For each of 12 crystals of space group I-4, the table gives effective electron mass, refractive index and static permittivity. The values come from calculations with PBE, carried out in the unnamed code.

<table>
<tr><th>crystal</th><th>electron mass (mₑ)</th><th>long-wavelength refractive index</th><th>static relative permittivity</th></tr>
<tr><td>YPS4</td><td>2.30</td><td>2.44</td><td>13.6</td></tr>
<tr><td>K2CdSiSe4</td><td>0.28</td><td>2.24</td><td>13.1</td></tr>
<tr><td>SiGe5N8</td><td>0.24</td><td>2.38</td><td>11.7</td></tr>
<tr><td>Ga2CdSe4</td><td>0.14</td><td>2.73</td><td>11.1</td></tr>
<tr><td>ZnAlInSe4</td><td>0.15</td><td>2.67</td><td>10.5</td></tr>
<tr><td>ZnAlGaSe4</td><td>0.16</td><td>2.63</td><td>10.1</td></tr>
<tr><td>Mg2SiSnN4</td><td>0.25</td><td>2.30</td><td>9.7</td></tr>
<tr><td>Ga2CdS4</td><td>0.21</td><td>2.42</td><td>9.5</td></tr>
<tr><td>ScPS4</td><td>1.23</td><td>2.34</td><td>9.3</td></tr>
<tr><td>ZnAl2Se4</td><td>0.18</td><td>2.51</td><td>9.2</td></tr>
<tr><td>SnSiO4</td><td>0.62</td><td>1.62</td><td>5.1</td></tr>
<tr><td>BPO4</td><td>0.58</td><td>1.61</td><td>5.0</td></tr>
</table>

The effective electron mass is largest for YPS4 (2.30 mₑ) and smallest for Ga2CdSe4 (0.14 mₑ). Where the effective electron mass is larger, the refractive index is mostly lower.

Against the trend, YPS4, although its effective electron mass (2.30 mₑ) is larger than that of K2CdSiSe4 (0.28 mₑ), has a refractive index of 2.44, which is higher than the 2.24 of K2CdSiSe4. A further exception is ScPS4: its effective electron mass is larger than that of BPO4 (1.23 mₑ against 0.58 mₑ), yet its refractive index is higher (2.34 against 1.61). For the 3 entries that contain phosphorus, the mean effective electron mass is 1.37 mₑ, compared with 0.25 mₑ for all other entries.